The table below lists the elastic constant C12 and elastic constant C33 of 9 crystals of space group P4/mmm that contain oxygen, all calculated with CHGNet 0.3.0 in the chgnet package.

```
crystal	C12 (GPa)	C33 (GPa)
MoTe2O9	15.5	485.86
MoTeO6	186.7	452.85
CrMoO6	181.6	383.18
Sr3Zr2HfO9	93.2	299.33
La3Al2FeO9	130.8	277.63
Sr2ZrMnO6	70.2	276.24
La2AlRuO6	175.4	264.19
SrCaAl2O6	111.3	221.83
Ba2TaFeO6	92.6	160.07
```

I could not find a clear connection between the elastic constant C12 and the elastic constant C33 in these results.

Whether each of these crystals can be made is not something this type of calculation can show, and some of them exist only on paper.